## Computed Poisson's ratios of crystals with the rock-salt structure

Below are the Poisson's ratios of 8 crystals with the rock-salt structure. These were computed, not measured. We used rev-vdW-DF2 as run in CP2K 2026.2. Unlike the other columns, the mean atomic mass was not computed. It was derived from the formula.

```
crystal	Poisson's ratio	mean atomic mass (u)
RbF	0.2754	52.23
InN	0.2464	64.41
GaN	0.2183	41.87
CsF	0.2928	75.95
KF	0.2605	29.05
InSe	0.3561	96.90
NaF	0.1960	20.99
SrO	0.2248	51.81
```

A higher mean atomic mass generally went with a higher Poisson's ratio. This was a tendency, not a strict rule. Compare SrO with KF. The mean atomic mass of SrO was 51.81 u, that of KF was 29.05 u. The Poisson's ratio came to 0.2248 and 0.2605. So the Poisson's ratio of SrO was lower, against the tendency. The series NaF 0.1960, KF 0.2605, RbF 0.2754, CsF 0.2928 replaced one element by the next in its group. Each step raised the Poisson's ratio. The Poisson's ratio was highest for InSe (0.3561) and lowest for NaF (0.1960).